## Data on crystals of space group C2: band gap, formation energy and effective electron mass

This table collects calculated band gap, formation energy and effective electron mass for 10 crystals of space group C2, obtained with PBE as implemented in GPAW 26.7.0.

| crystal | band gap (eV) | formation energy (eV/atom) | electron mass (mₑ) |
|---|---|---|---|
| Al3BiAs2O12 | 1.9 | −1.76 | 1.23 |
| HfSi2SnO8 | 3.4 | −2.47 | 0.93 |
| HfSi4Ge2SnO16 | 3.7 | −2.28 | 0.75 |
| AgAu3As4O12 | 1.6 | −0.66 | 0.72 |
| Zr3Si2GeN8 | 1.7 | −0.98 | 0.71 |
| ZrSi2O6 | 5.2 | −2.88 | 0.65 |
| SiGe7Sn2C10 | 1.4 | 0.43 | 0.35 |
| CsRb3Ga4S8 | 2.9 | −1.05 | 0.33 |
| Si3Ge2SnN8 | 2.1 | −0.32 | 0.29 |
| Al2Cu2TeSe3 | 0.8 | −0.55 | 0.11 |

The formation energy ranges from −2.88 eV/atom for ZrSi2O6 to 0.43 eV/atom for SiGe7Sn2C10. There is a tendency for the formation energy to be lower where the band gap is larger.

One case against the tendency: Si3Ge2SnN8, with a larger band gap than AgAu3As4O12 (2.1 eV against 1.6 eV), has a formation energy of −0.32 eV/atom, which is higher than the −0.66 eV/atom of AgAu3As4O12. A mean formation energy of −2.01 eV/atom holds for the 5 crystals that contain oxygen, against −0.49 eV/atom for all others.